## Data on films with (110) faces: density of states near the Fermi level and work function

The table lists the density of states near the Fermi level and work function of 8 films with (110) faces, calculated with AM05 in SIESTA 5.4.2. The crystal structures were relaxed beforehand with PBE.

```
crystal          crystal structure    film  DOS within 0.2 eV of the Fermi level (states/eV per atom)  work function (eV)
Fe2NiRu(110)                P4/mmm   8.4 Å                                                       1.51                4.56
FeNi2(110)                  I4/mmm   7.1 Å                                                       1.12                4.36
FePd(110)                   P4/mmm   7.7 Å                                                       1.03                4.34
MnGa(110)                   P4/mmm   9.6 Å                                                       0.68                4.37
HfTiSi2Ge2(110)               F222   4.4 Å                                                       0.60                4.42
In2TeSe(110)                P4/mmm   9.2 Å                                                       0.43                4.28
SrAg2(110)                    Imma   4.1 Å                                                       0.29                2.45
Zr2CN(110)                  P4/mmm  11.6 Å                                                       0.24                2.70
```

Where the density of states near the Fermi level is higher, the work function is mostly larger too. The tendency does not hold for FeNi2(110) and HfTiSi2Ge2(110). Although the density of states near the Fermi level of FeNi2(110), 1.12 states/eV per atom, is higher than that of HfTiSi2Ge2(110), 0.60 states/eV per atom, its work function of 4.36 eV is smaller than the 4.42 eV of HfTiSi2Ge2(110). The 3 crystals that contain iron have a mean work function of 4.42 eV, the others one of 3.64 eV. Fe2NiRu(110) has the largest work function, 4.56 eV, while SrAg2(110) has the smallest, 2.45 eV.